This entry collects the minimum direct gap and elastic constant C13 of 7 crystals of space group P6_3/mmc. All values come from rev-vdW-DF2 calculations run in CP2K.

\begin{tabular}{lrr}
\hline
crystal & minimum direct gap (eV) & C13 (GPa) \\
\hline
InS & 0.5 & 15 \\
MoTe2 & 1.0 & 12 \\
WO2 & 1.6 & 18 \\
InTe & 0.2 & 10 \\
InSe & 0.2 & 11 \\
MoS2 & 1.7 & 11 \\
C & 5.4 & 32 \\
\hline
\end{tabular}

The highest elastic constant C13 in the set belongs to C (32 GPa), and the lowest belongs to InTe (10 GPa). As a rule, though with exceptions, a crystal whose elastic constant C13 is higher also has a larger minimum direct gap.

Compare InS with MoS2. The former has the higher elastic constant C13, 15 GPa against 11 GPa, but its minimum direct gap is smaller, 0.5 eV against 1.7 eV. Replacing one element by the next one down its group lowers the elastic constant C13 at every step: InS 15 GPa, InSe 11 GPa, InTe 10 GPa.